# A look at volume per atom and density in crystals of space group Im-3m

What follows are the calculated volume per atom and density of 20 crystals of space group Im-3m. The method was PBE, and the program was VASP. The mean atomic mass comes from the formula alone, not from the calculations.

| crystal | volume per atom (Å³) | density (g/cm³) | mean atomic mass (u) |
|---|---|---|---|
| PbH6 | 7.02 | 7 | 30.46 |
| IrC3 | 8.96 | 11 | 57.06 |
| CaF7 | 11.06 | 3 | 21.63 |
| NbC4 | 11.92 | 4 | 28.19 |
| Si3Ge | 17.03 | 4 | 39.22 |
| Cu4Mo | 17.93 | 6 | 70.03 |
| Zr4H | 19.82 | 6 | 73.18 |
| Li4Si | 20.18 | 1 | 11.17 |
| Ga4P | 20.58 | 5 | 61.97 |
| SbS3 | 20.83 | 4 | 54.48 |
| HfAs3 | 21.30 | 8 | 100.81 |
| GaIn3As4 | 22.06 | 7 | 89.23 |
| SnP4 | 22.24 | 4 | 48.52 |
| HfGe4 | 23.37 | 7 | 93.80 |
| Se | 25.12 | 5 | 78.97 |
| Sc4Mo | 25.77 | 4 | 55.15 |
| BiS4 | 25.89 | 4 | 67.44 |
| NbI7 | 32.15 | 6 | 122.65 |
| InTe4 | 34.70 | 6 | 125.04 |
| Cs3Pr | 75.36 | 3 | 134.91 |

The volume per atom is largest for Cs3Pr (75.36 Å³) and smallest for PbH6 (7.02 Å³). Crystals with a larger volume per atom tend to have a higher mean atomic mass as well.

Li4Si and IrC3 break the pattern. The volume per atom of Li4Si, 20.18 Å³, is larger than the 8.96 Å³ of IrC3. Even so, its mean atomic mass is lower: 11.17 u against 57.06 u. Take Zr4H and Li4Si. Their volume per atom is almost equal, at 19.82 Å³ and 20.18 Å³. Yet the mean atomic mass is 73.18 u for one and 11.17 u for the other.